Calculated minimum direct gaps of crystals that contain magnesium

The table lists the calculated minimum direct gaps of 10 crystals that contain magnesium, obtained with AM05 in Elk 10.4.9. Before the calculations, each structure was relaxed with PBEsol. The mean atomic mass follows from the formula and is not a calculated result.

```
crystal           structure  minimum direct gap (eV)  mean atomic mass (u)
MgZnTe2               P-4m2                    1.623                    86
MgCd3SeS3               R3m                    1.464                    67
MgZnSe2                 R3m                    1.669                    62
MgZnSeS                P3m1                    2.023                    50
MgZrN2                 R-3m                    2.010                    36
MgGeN2                 R-3m                    2.863                    31
MgSiP2                I-42d                    1.210                    29
MgS                wurtzite                    3.476                    28
MgTiO3     cubic perovskite                    2.343                    24
MgO                wurtzite                    3.504                    20
```

Where the mean atomic mass is higher, the minimum direct gap is mostly smaller. One exception is MgZnSe2, whose mean atomic mass (62 u) is higher than that of MgSiP2 (29 u) while its minimum direct gap (1.669 eV) is larger than that of MgSiP2 (1.210 eV). Crystals that contain selenium (3 in the table) average 1.719 eV in minimum direct gap, the others 2.433 eV.